Summary of density, mean nearest-neighbour distance and formation energy for crystals that contain ruthenium

Below are the density, mean nearest-neighbour distance and formation energy of 12 crystals that contain ruthenium, as calculated using PBEsol in GPAW. The mean atomic mass is derived from the formula, not from the calculations.

| crystal | structure | mean atomic mass (u) | density (g/cm³) | mean nearest-neighbour distance (Å) | formation energy (eV/atom) |
|---|---|---|---|---|---|
| YAl2Ru3 | P6/mmm | 74.3 | 7.44 | 2.61 | -0.328 |
| Fe3RuSi4 | R3 | 47.6 | 6.94 | 2.29 | -0.606 |
| Ti2TaNbRu4 | P4/mmm | 96.7 | 10.87 | 2.65 | -0.498 |
| RuPbAs2 | R3m | 114.5 | 7.64 | 2.45 | 0.266 |
| NbRu | Cmmm | 97.0 | 10.45 | 2.64 | -0.060 |
| CoNiPdRuSi8 | Cm | 45.8 | 5.42 | 2.33 | -0.424 |
| RuGe | P2_13 | 86.8 | 10.24 | 2.45 | -0.327 |
| SrRuO3 | cubic perovskite | 47.3 | 6.59 | 2.12 | -1.845 |
| CoRu2 | P-62m | 87.0 | 11.74 | 2.56 | 0.089 |
| Ni3RuSiGe3 | Pm | 65.4 | 8.23 | 2.34 | -0.422 |
| PdPtRuSi3 | P4mm | 81.1 | 9.96 | 2.58 | -0.410 |
| PtRu2 | P-62m | 132.4 | 15.84 | 2.67 | 0.061 |

- The highest formation energy belongs to RuPbAs2 (0.266 eV/atom) and the lowest to SrRuO3 (-1.845 eV/atom).
- The data suggest that the formation energy is generally higher for crystals with a higher mean atomic mass.
- Ti2TaNbRu4 and YAl2Ru3 are an exception: the mean atomic mass of Ti2TaNbRu4 is higher (96.7 u against 74.3 u), but its formation energy of -0.498 eV/atom is lower than that of YAl2Ru3 (-0.328 eV/atom).
- Although the mean atomic mass of Fe3RuSi4 (47.6 u) is close to that of SrRuO3 (47.3 u), their formation energies differ markedly: -0.606 eV/atom against -1.845 eV/atom.

The calculations do not indicate which of these crystals can be made. Some have so far been described only on paper.